## A computational survey of band gaps in crystals that contain caesium

This table collects revPBE results for the band gaps of 13 crystals that contain caesium. I performed the calculations with FLEUR. The geometries come from an earlier relaxation with PBEsol, not from the method used for the properties. The mean atomic mass is taken from the formula of each crystal and does not come from the computations.

```
crystal,band gap (eV),mean atomic mass (u)
CsKB6H6 (F-43m),4.722,17.35
CsB3H3 (Fm-3m),4.342,24.05
CsNaF2 (P4/mmm),4.306,48.47
Cs2LiYCl6 (Fm-3m),5.030,57.44
Cs2NaSbCl6 (Fm-3m),3.125,62.33
CsRbF2 (P4/mmm),5.614,64.09
Cs3Rb5O4 (Cm),0.659,74.17
Cs2O (R-3m),1.170,93.94
CsGeI2F (P4/mmm),0.581,95.67
CsGeI2Cl (P4/mmm),0.288,98.96
CsGeI2Br (P4/mmm),0.291,107.85
Cs2Pt (P6_3/mmc),1.909,153.63
CsBi2 (cubic Laves),0.000,183.62
```

I observe a tendency for the mean atomic mass to decrease as the band gap increases, with some exceptions. An exception: CsRbF2 has a larger band gap than CsB3H3 (5.614 eV against 4.342 eV), yet its mean atomic mass of 64.09 u is higher than the 24.05 u of CsB3H3. The series CsGeI2F 0.581 eV, CsGeI2Cl 0.288 eV, CsGeI2Br 0.291 eV shows a band gap that changes direction along the group.